Point defects in crystals that contain gallium and their calculated substitution energy, change in volume per atom and distance to the site's neighbours

The following table covers 10 point defects in crystals that contain gallium. Their substitution energy, change in volume per atom and distance to the site's neighbours are not measured values but results of SevenNet-0 calculations that I carried out with SevenNet 0.13.0.

```
crystal	crystal structure	defect	substitution energy (eV)	change in volume (%)	mean distance to neighbours (Å)
AlGaB2N4	P3m1	O-doped, cell of 32 atoms	-1.9	-1.877	1.54
AlGaIn2As4	R3m	Si-doped, cell of 32 atoms	0.7	-0.288	2.48
GaP	zinc blende	W-doped, cell of 32 atoms	2.0	-0.243	2.32
Ga5InN6	P3m1	O-doped, cell of 36 atoms	-1.6	0.726	2.08
Ga5AsP4	I-4	Sb-doped, cell of 40 atoms	0.6	0.839	2.60
Al4Ga4As5P3	Pm	Sn-doped, cell of 32 atoms	0.7	1.220	2.59
GaRu3	P6_3/mmc	Sn-doped, cell of 24 atoms	0.7	1.858	2.77
Al2GaInO6	R3	Sn-doped, cell of 40 atoms	4.6	3.166	2.09
Ga2O3	C2/m	P-doped, cell of 30 atoms	5.8	4.534	2.22
GaAlN2	R3m	P-doped, cell of 28 atoms	3.5	5.334	2.27
```

- The change in volume per atom is largest for P-doped GaAlN2 and smallest for O-doped AlGaB2N4, with values of 5.334 % and -1.877 %.
- As a tendency, the change in volume per atom and the substitution energy rise together: the crystals whose change in volume per atom is larger are mostly those whose substitution energy is higher.
- O-doped Ga5InN6 does not fit this tendency: its change in volume per atom is larger than that of Si-doped AlGaIn2As4 (0.726 % against -0.288 %), yet its substitution energy is lower (-1.6 eV against 0.7 eV).